### Shear modulus and elastic constant C44 of crystals of space group Pm-3m

This table gives shear modulus and elastic constant C44 for 13 crystals of space group Pm-3m, all values calculated with MACE-MPA-0 in MACE.

\begin{tabular}{lrr}
\hline
crystal & shear modulus (GPa) & C44 (GPa) \\
\hline
Sc3HfN4 & 176 & 182.6 \\
Hf4CN3 & 175 & 153.4 \\
Mn3AlC & 98 & 96.1 \\
Mn3GaC & 91 & 88.9 \\
Ti3InC & 77 & 84.7 \\
Mn3InC & 81 & 83.0 \\
Sc3AlO & 63 & 74.1 \\
NdB6 & 91 & 62.9 \\
Ca3SbN & 44 & 47.5 \\
AlNi3C & 67 & 47.3 \\
Fe4P & 59 & 26.6 \\
Nb3AlN4 & 50 & 13.5 \\
Bi & 14 & 3.4 \\
\hline
\end{tabular}

Bi has the lowest shear modulus (14 GPa), and Sc3HfN4 the highest (176 GPa). A higher shear modulus tends to go with a higher elastic constant C44. Although the shear modulus of NdB6 is higher than that of Ti3InC (91 GPa against 77 GPa), its elastic constant C44 is lower (62.9 GPa against 84.7 GPa). Along Mn3AlC 98 GPa, Mn3GaC 91 GPa, Mn3InC 81 GPa, with one element descending its group, the shear modulus drops at every step.